**Calculated maximum gap near the Fermi level and substitution energy for lanthanum-doped crystals**

For 8 lanthanum-doped crystals, the maximum gap near the Fermi level and substitution energy were calculated with PBEsol using GPAW 26.7.0. The values are given below.

| crystal | crystal structure | defect | max. gap near the Fermi level (eV) | substitution energy (eV) |
|---|---|---|---|---|
| SrGaGeH | P3m1 | La-doped, cell of 36 atoms | 0.3 | -0.22 |
| Ba3Sc2S6 | I4/mmm | La-doped, cell of 33 atoms | 1.0 | 0.33 |
| YSb | zinc blende | La-doped, cell of 32 atoms | 1.3 | -0.08 |
| Mg3Zn5O8 | Pm | La-doped, cell of 32 atoms | 1.5 | -0.04 |
| SrB4S7 | Pmn2_1 | La-doped, cell of 48 atoms | 2.1 | 0.75 |
| Ba2CaWO6 | I4/m | La-doped, cell of 30 atoms | 3.0 | 0.00 |
| Sc2Si2O7 | Fd-3m | La-doped, cell of 44 atoms | 3.9 | 1.45 |
| BaF2 | fluorite | La-doped, cell of 24 atoms | 6.2 | 1.31 |

The smallest maximum gap near the Fermi level is obtained for La-doped SrGaGeH (0.3 eV) and the largest maximum gap near the Fermi level for La-doped BaF2 (6.2 eV). Maximum gap near the Fermi level and substitution energy follow each other loosely: the crystals with a larger maximum gap near the Fermi level are mostly those with a higher substitution energy. Exceptions exist, such as La-doped Mg3Zn5O8 compared with La-doped Ba3Sc2S6. The maximum gap near the Fermi level of La-doped Mg3Zn5O8 (1.5 eV) is larger than that of La-doped Ba3Sc2S6 (1.0 eV), but its substitution energy (-0.04 eV) is lower than 0.33 eV.

The defects are neutral, and their energies refer to atoms exchanged with the pure elements.